For 8 crystals of two elements the calculated density of states near the Fermi level and Fermi velocity are given below. The calculations used PBE+D3(BJ) and were run in CP2K 2026.2. All structures had first been relaxed using PBE. The mean atomic mass column comes from the formulas, not from the calculations.

```
crystal     structure  mean atomic mass (u)  DOS within 0.2 eV of the Fermi level (states/eV per atom)  mean Fermi velocity (×10⁵ m/s)
MgB2           P6/mmm                    15                                                       0.23                             8.3
Al2Cu    antifluorite                    39                                                       0.28                            11.5
BaSi2       CdI2 type                    64                                                       0.28                             5.9
MgAg3      Cu3Au type                    87                                                       0.29                            12.2
MgCd3      Cu3Au type                    90                                                       0.36                            12.3
InAs        rock salt                    95                                                       0.60                             8.1
BaGe             Cmcm                   105                                                       0.33                             3.9
TlSe         P6_3/mmc                   142                                                       0.54                             5.4
```

InAs has the highest density of states near the Fermi level here, at 0.60 states/eV per atom, and MgB2 the lowest, at 0.23 states/eV per atom. On the whole, the density of states near the Fermi level rises with the mean atomic mass: where the mean atomic mass is higher, the density of states near the Fermi level is mostly higher too. The tendency does not hold for BaGe and MgCd3. Although BaGe has the higher mean atomic mass, 105 u compared with 90 u, its density of states near the Fermi level of 0.33 states/eV per atom is lower than the 0.36 states/eV per atom of MgCd3.